Table entries give the band gaps for 8 crystals that contain zirconium. These values come from r2SCAN calculations carried out in GPAW. Structural relaxation preceded these calculations and was done with r2SCAN+D3(BJ). The mean atomic mass requires no calculation of the crystal. It is fixed by the composition.

```
crystal     structure  mean atomic mass (u)  band gap (eV)
ZrSnTe4         P-3m1                120.06          0.000
ZrHfTa2Se8       P2/m                105.28          0.000
ZrTeSe2            Pm                 94.19          0.000
ZrSnSe4         P-3m1                 87.64          0.655
ZrSnSeS3         P3m1                 64.18          1.016
ZrSnS4          P-3m1                 56.36          1.244
ZrNb3S8         P-3m1                 52.20          0.000
ZrCl4            P2/c                 46.60          3.956
```

A larger band gap usually goes together with a lower mean atomic mass in this table. The tendency does not hold for ZrSnSe4 and ZrNb3S8. Of the two, ZrSnSe4 has the larger band gap, at 0.655 eV compared with 0.000 eV. Its mean atomic mass, however, is higher: 87.64 u compared with 52.20 u. The series ZrSnS4 1.244 eV, ZrSnSe4 0.655 eV, ZrSnTe4 0.000 eV shows the band gap decreasing steadily as one element moves down its group.